Calculations with PBE in Quantum ESPRESSO 7.5 were carried out for 11 crystals that contain oxygen, and the resulting band gap and mean nearest-neighbour distance are tabulated below.

| crystal | structure | band gap (eV) | mean nearest-neighbour distance (Å) |
|---|---|---|---|
| Ba2TiNbO6 | Fm-3m | 0.00 | 2.206 |
| La2CuO4 | Cmce | 0.00 | 2.161 |
| HfTiO4 | P4/mmm | 1.41 | 2.134 |
| AlGaIn2O4 | P-31m | 0.00 | 2.046 |
| TaV2MoO6 | R3 | 0.00 | 2.002 |
| GaHgO2 | Cmmm | 0.35 | 1.996 |
| Zr2TiGeO8 | Pmmm | 1.50 | 1.985 |
| ReW2O9 | Cmmm | 0.00 | 1.900 |
| CrAl3O6 | R3 | 2.31 | 1.889 |
| SnPbB2O6 | R-3 | 3.14 | 1.574 |
| CO2 | P6_322 | 5.50 | 1.389 |

The mean nearest-neighbour distance mostly decreases as the band gap increases. HfTiO4 does not follow this tendency. Compared with ReW2O9, it has the larger band gap (1.41 eV against 0.00 eV), but the larger mean nearest-neighbour distance (2.134 Å against 1.900 Å).

The band gaps from PBE are, as a rule, smaller than measured band gaps.